# Sulfur-doped crystals that contain nitrogen: distance to the site's neighbours, change in volume per atom and maximum gap near the Fermi level

For 12 sulfur-doped crystals that contain nitrogen we compute the distance to the site's neighbours, change in volume per atom and maximum gap near the Fermi level with r2SCAN, using VASP, and collect the results in the table below.

| crystal | crystal structure | defect | mean distance to neighbours (Å) | change in volume (%) | max. gap near the Fermi level (eV) |
|---|---|---|---|---|---|
| YN | rock salt | S-doped, cell of 32 atoms | 2.6163 | 2.55 | 0.6 |
| AlIn2N3 | P3m1 | S-doped, cell of 36 atoms | 2.4852 | 3.56 | 0.6 |
| AlGa3P2N2 | Cm | S-doped, cell of 32 atoms | 2.3947 | 3.97 | 0.9 |
| InAlN2 | Cm | S-doped, cell of 36 atoms | 2.3889 | 3.75 | 1.5 |
| ScInN2 | P2/m | S-doped, cell of 24 atoms | 2.4997 | 5.08 | 1.8 |
| AlBN2 | Pm | S-doped, cell of 32 atoms | 1.9620 | 5.85 | 1.9 |
| Ga3AlN4 | P3m1 | S-doped, cell of 32 atoms | 2.2801 | 4.38 | 2.1 |
| SiGe5N8 | Pm | S-doped, cell of 28 atoms | 2.2148 | 5.90 | 2.2 |
| Mg3MoN4 | Pmn2_1 | S-doped, cell of 32 atoms | 2.3821 | 3.93 | 2.4 |
| YScAl4N6 | Cm | S-doped, cell of 36 atoms | 2.3218 | 3.20 | 2.9 |
| Si3Ge3N8 | P-6 | S-doped, cell of 28 atoms | 2.1299 | 6.29 | 3.0 |
| Si3N4 | P31c | S-doped, cell of 28 atoms | 2.1685 | 2.85 | 4.5 |

On the whole, the distance to the site's neighbours falls as the maximum gap near the Fermi level rises, although the trend admits exceptions. Compare S-doped YScAl4N6 with S-doped AlBN2. The maximum gap near the Fermi level of S-doped YScAl4N6 is larger (2.9 eV against 1.9 eV), while its distance to the site's neighbours is larger (2.3218 Å against 1.9620 Å). Likewise, S-doped ScInN2 reaches a larger maximum gap near the Fermi level than S-doped AlGa3P2N2 (1.8 eV versus 0.9 eV) and still has a larger distance to the site's neighbours, with 2.4997 Å against 2.3947 Å. The mean maximum gap near the Fermi level is 3.2 eV among the 3 crystals that contain silicon and 1.6 eV among the others.